**Films that contain tantalum: band gap and ionisation energy**

The band gap and ionisation energy of 7 films that contain tantalum were obtained from LDA calculations run in SIESTA 5.4.2, and the results are tabulated here. All crystals were taken in structures that had already been relaxed with PBE.

```
crystal	crystal structure	film	band gap (eV)	ionisation energy (eV)
Ta2O5(010)	Pmmn	6.6 Å	1.7	5.8
TaAlO4(110)	C2/m	3.6 Å	4.0	7.6
LiTaO3(11-20)	R3c	5.2 Å	3.7	6.5
TaNbO5(010)	P2_1/m	3.9 Å	2.6	6.9
YTaO4(010)	P2/c	11.1 Å	4.0	7.7
Li2TaNbO6(010)	Amm2	6.6 Å	3.7	8.0
K2TaAgS4(010)	Fddd	6.8 Å	2.3	5.1
```

Where the band gap was larger, the ionisation energy was usually higher too. The tendency did not hold for TaAlO4(110) and Li2TaNbO6(010). TaAlO4(110) had a band gap of 4.0 eV and an ionisation energy of 7.6 eV, while Li2TaNbO6(010) had 3.7 eV and 8.0 eV, so the larger band gap came with the lower ionisation energy. The ionisation energy ranged from 5.1 eV for K2TaAgS4(010) to 8.0 eV for Li2TaNbO6(010).